This screening covered 6 crystals that contain titanium. Their band gap, effective electron mass and mean nearest-neighbour distance were computed with WC in SIESTA 5.4.2 and are collected in the table.

| crystal | band gap (eV) | electron mass (mₑ) | mean nearest-neighbour distance (Å) |
|---|---|---|---|
| TiO2 (P3_121) | 3.426 | 1.1 | 1.80 |
| Ti2SnO6 (C222) | 3.307 | 3.0 | 1.82 |
| Zr2HfTiO8 (C222) | 2.945 | 0.8 | 2.01 |
| BaSrTi2O6 (P4mm) | 1.779 | 0.6 | 2.09 |
| Zr2HfTiS6O2 (C2) | 0.560 | 0.4 | 2.21 |
| TiC (zinc blende) | 0.364 | 0.5 | 2.04 |

The band gap ranges from 0.364 eV for TiC to 3.426 eV for TiO2. Where the band gap is larger, the effective electron mass is usually larger too. Compare TiO2 and Ti2SnO6. The band gap of TiO2 (3.426 eV) is larger than that of Ti2SnO6 (3.307 eV), but the effective electron mass of TiO2 (1.1 mₑ) is smaller than that of Ti2SnO6 (3.0 mₑ).